## Listing of band gaps for crystals that contain lithium

The table lists band gaps for 14 crystals that contain lithium, calculated with PBE0 in PySCF. A prior relaxation with PBE supplies the structures used here. The formula alone fixes the mean atomic mass, so no calculation enters that column.

| crystal | structure | mean atomic mass (u) | band gap (eV) |
|---|---|---|---|
| Li2O | antifluorite | 9.96 | 7.53 |
| LiBr | NiAs type | 43.42 | 6.74 |
| Li2S | antifluorite | 15.31 | 5.40 |
| Li2Te | antifluorite | 47.16 | 4.09 |
| LiAgCl2 | P3m1 | 46.43 | 4.07 |
| LiCuCl2 | P3m1 | 35.35 | 3.35 |
| Li2HgI4 | P-42m | 103.15 | 3.24 |
| LiAuCl2 | P3m1 | 68.70 | 2.89 |
| Li2CuTeS3I | Cm | 53.51 | 2.76 |
| LiCuHgI4 | P222 | 111.24 | 2.12 |
| BaLiP | P-6m2 | 58.41 | 2.06 |
| LiSbTeSe | P3m1 | 83.82 | 1.87 |
| Li3Bi | P6_3/mmc | 57.45 | 1.54 |
| BaLiBi | P-6m2 | 117.75 | 1.46 |

Of all entries, BaLiBi shows the smallest band gap, 1.46 eV, and Li2O the largest band gap, 7.53 eV. Across the table, band gaps and mean atomic masses mostly move in opposite directions. Compare Li2HgI4 with Li3Bi: the band gap of Li2HgI4 is larger at 3.24 eV (against 1.54 eV), but its mean atomic mass of 103.15 u is higher than the 57.45 u of Li3Bi. Going down the group, the band gap does not change in one direction: LiCuCl2 3.35 eV, LiAgCl2 4.07 eV, LiAuCl2 2.89 eV.